**Data on Young's modulus, bulk modulus and mean nearest-neighbour distance for crystals that contain nickel**

Using UPET with PET-OMat-S, we calculated the Young's modulus, bulk modulus and mean nearest-neighbour distance of 10 crystals that contain nickel, and the results are collected in the table.

```json
[
  {"crystal": "Fe2Ni5Pt", "structure": "Pmmm", "Young's modulus (GPa)": 235.64, "bulk modulus (GPa)": 172.8, "mean nearest-neighbour distance (Å)": 2.51},
  {"crystal": "CrFeNi2P2", "structure": "P-62m", "Young's modulus (GPa)": 199.81, "bulk modulus (GPa)": 178.7, "mean nearest-neighbour distance (Å)": 2.25},
  {"crystal": "Ni2BC", "structure": "C2/m", "Young's modulus (GPa)": 190.90, "bulk modulus (GPa)": 216.3, "mean nearest-neighbour distance (Å)": 1.78},
  {"crystal": "Al7In2Ni6", "structure": "R3", "Young's modulus (GPa)": 187.09, "bulk modulus (GPa)": 123.4, "mean nearest-neighbour distance (Å)": 2.46},
  {"crystal": "CoNi2Cu4Ir", "structure": "Pc", "Young's modulus (GPa)": 183.02, "bulk modulus (GPa)": 172.7, "mean nearest-neighbour distance (Å)": 2.51},
  {"crystal": "Co2NiRuSi8", "structure": "C2/m", "Young's modulus (GPa)": 129.54, "bulk modulus (GPa)": 155.1, "mean nearest-neighbour distance (Å)": 2.33},
  {"crystal": "CoNi3RuSi10", "structure": "Imm2", "Young's modulus (GPa)": 123.80, "bulk modulus (GPa)": 155.7, "mean nearest-neighbour distance (Å)": 2.34},
  {"crystal": "Ni2HgSn", "structure": "P-3m1", "Young's modulus (GPa)": 105.48, "bulk modulus (GPa)": 108.2, "mean nearest-neighbour distance (Å)": 2.64},
  {"crystal": "NiCuSe2S2", "structure": "P2/m", "Young's modulus (GPa)": 45.01, "bulk modulus (GPa)": 79.3, "mean nearest-neighbour distance (Å)": 2.30},
  {"crystal": "Ni2PI", "structure": "P-6m2", "Young's modulus (GPa)": 44.45, "bulk modulus (GPa)": 88.6, "mean nearest-neighbour distance (Å)": 2.46}
]
```

Ni2BC has the highest bulk modulus in the table, at 216.3 GPa, and NiCuSe2S2 the lowest, at 79.3 GPa. In general, a higher bulk modulus goes with a higher Young's modulus in this table.

For Ni2BC (bulk modulus 216.3 GPa, Young's modulus 190.90 GPa) and Fe2Ni5Pt (bulk modulus 172.8 GPa, Young's modulus 235.64 GPa), the tendency fails: the higher bulk modulus belongs to Ni2BC, yet its Young's modulus is lower. Also against the trend: CoNi3RuSi10 has a higher bulk modulus than Al7In2Ni6 (155.7 GPa vs. 123.4 GPa) but a lower Young's modulus (123.80 GPa vs. 187.09 GPa).